### Table of minimum direct gap and ionisation energy for films with (11-20) faces

16 films with (11-20) faces were calculated with LDA in SIESTA 5.4.2. The table gives their minimum direct gap and ionisation energy. Before the calculations, each structure was relaxed using PBEsol.

| crystal | crystal structure | film | minimum direct gap (eV) | ionisation energy (eV) |
|---|---|---|---|---|
| AlGaAsN(11-20) | P3m1 | 10.6 Å | 0.37 | 4.58 |
| Li4CuAuSb2(11-20) | R3m | 4.5 Å | 0.39 | 3.14 |
| InN(11-20) | wurtzite | 5.3 Å | 0.40 | 5.42 |
| InTlS2(11-20) | P6_3/mmc | 9.6 Å | 0.57 | 4.79 |
| HfSiC2(11-20) | R3m | 9.8 Å | 0.90 | 3.78 |
| SnPbSeS(11-20) | R3m | 8.4 Å | 1.00 | 4.59 |
| AlGaInSb3(11-20) | P3m1 | 8.9 Å | 1.10 | 4.75 |
| Ge3Sn(11-20) | R3m | 6.3 Å, H-capped | 1.38 | 4.66 |
| ScGaN2(11-20) | R3m | 6.6 Å | 1.90 | 4.38 |
| Zn4CdTe5(11-20) | R3m | 4.3 Å | 2.53 | 5.53 |
| Zn4CdS5(11-20) | R3m | 7.7 Å | 2.55 | 6.39 |
| Mg2TeS(11-20) | P3m1 | 8.6 Å | 2.57 | 5.87 |
| MgTe(11-20) | wurtzite | 11.4 Å | 2.70 | 6.04 |
| MgAlGaO4(11-20) | R3m | 4.7 Å | 2.75 | 6.72 |
| Zn3BeSeS3(11-20) | R3m | 7.5 Å | 2.90 | 6.14 |
| Al2O3(11-20) | R3m | 9.1 Å | 3.43 | 7.06 |

Where the minimum direct gap is larger, the ionisation energy is usually higher too. Compare ScGaN2(11-20) with InN(11-20): minimum direct gap 1.90 eV and 0.40 eV, ionisation energy 4.38 eV and 5.42 eV. Here the larger minimum direct gap comes with the lower ionisation energy. The 3 crystals that contain magnesium have a mean ionisation energy of 6.21 eV, the others one of 5.02 eV.